The longitudinal speed of sound, elastic constant C11, maximum zone-centre phonon frequency without LO shift and Debye temperature of crystals that contain oxygen

Collected here are the longitudinal speed of sound, elastic constant C11, maximum zone-centre phonon frequency without LO shift and Debye temperature of 12 crystals that contain oxygen, as obtained from SevenNet-0 calculations in SevenNet 0.13.0.

```
crystal,structure,longitudinal speed of sound (km/s),C11 (GPa),"max. phonon at Γ, no LO shift (cm⁻¹)",elastic Debye temperature (K)
Li2HfWO6,R3,5.559,207.1,838,480
Ba2TaAlO6,Fm-3m,5.989,217.4,739,467
NaLaTi2O6,P4/mmm,7.614,302.1,724,599
LaAl2BiO6,P4/mmm,6.725,309.8,680,564
BaSr2Nb3O9,P-3m1,6.717,261.1,653,480
LiHf2InO6,R3,4.790,214.6,653,371
Li2V3MnO8,R3m,6.022,172.9,614,386
ZnSnBi2O6,R3,3.804,165.2,584,251
ScIn3O6,R3,6.096,253.6,567,429
ZrHfSnO6,P3m1,6.408,338.1,563,488
SrRu2PbO6,P4/mmm,5.183,193.8,486,325
Ca3SeO2,P-3m1,5.724,113.4,377,411
```

In most cases, a crystal with a higher longitudinal speed of sound also has a higher Debye temperature. Against this trend, Li2V3MnO8 has a higher longitudinal speed of sound than Li2HfWO6 (6.022 km/s and 5.559 km/s), but a Debye temperature that is lower, 386 K as opposed to 480 K. The longitudinal speed of sound spans from 3.804 km/s for ZnSnBi2O6 up to 7.614 km/s for NaLaTi2O6.